Table of outward shift of the neighbours and maximum shift of a host atom for nitrogen vacancies

Calculations with PET-OMAD-S, performed in UPET, yield the outward shift of the neighbours and maximum shift of a host atom of the 19 nitrogen vacancies listed below.

\begin{tabular}{lrrrr}
\hline
crystal & crystal structure & defect & mean outward shift of neighbours (Å) & max. shift of a host atom (Å) \\
\hline
B4AsN3 & Pmm2 & N vacancy (site 1 of 2), cell of 31 atoms & 0.09 & 0.4 \\
Ni2HN & P-4m2 & N vacancy, cell of 31 atoms & -0.17 & 0.2 \\
Ti3AlN4 & P-43m & N vacancy, cell of 31 atoms & -0.05 & 0.2 \\
Sc5InN6 & C2/m & N vacancy (next to 2 In and 4 Sc), cell of 35 atoms & 0.03 & 0.1 \\
Si2GeN4 & Imma & N vacancy (next to 2 Ge and 2 Si), cell of 27 atoms & 0.00 & 0.1 \\
YSc5N6 & C2/m & N vacancy (next to 6 Sc), cell of 35 atoms & 0.10 & 0.1 \\
AlGa2N3 & Cmc2\_1 & N vacancy (site 1 of 3), cell of 23 atoms & -0.04 & 0.1 \\
ZrHfTiN3 & P3m1 & N vacancy (next to 3 Ti and 3 Zr), cell of 23 atoms & 0.07 & 0.1 \\
Hf2Ti3N5 & I4/mmm & N vacancy (next to 1 Hf and 5 Ti), cell of 49 atoms & 0.06 & 0.1 \\
YAl6GaN8 & Pm & N vacancy (site 7 of 8), cell of 31 atoms & -0.03 & 0.1 \\
Zr2HfCN2 & Immm & N vacancy, cell of 29 atoms & 0.06 & 0.1 \\
Zr2Hf2N3 & R3m & N vacancy (next to 6 Zr), cell of 27 atoms & 0.05 & 0.1 \\
ZrN & rock salt & N vacancy, cell of 31 atoms & 0.05 & 0.1 \\
MoN & P6\_3/mmc & N vacancy, cell of 31 atoms & -0.03 & 0.1 \\
Nb2N & P-31m & N vacancy (site 2 of 2), cell of 26 atoms & 0.00 & 0.0 \\
ZrHf4N5 & I4/m & N vacancy (next to 5 Hf and 1 Zr), cell of 29 atoms & 0.01 & 0.0 \\
Ta2Nb3N5 & P-6m2 & N vacancy (site 1 of 3), cell of 39 atoms & 0.01 & 0.0 \\
TaNb3VN5 & P3m1 & N vacancy (site 4 of 5), cell of 39 atoms & 0.01 & 0.0 \\
TiMoN2 & Pmm2 & N vacancy (next to 4 Mo and 2 Ti), cell of 31 atoms & 0.01 & 0.0 \\
\hline
\end{tabular}

The maximum shift of a host atom gives no reliable indication of the outward shift of the neighbours in this set.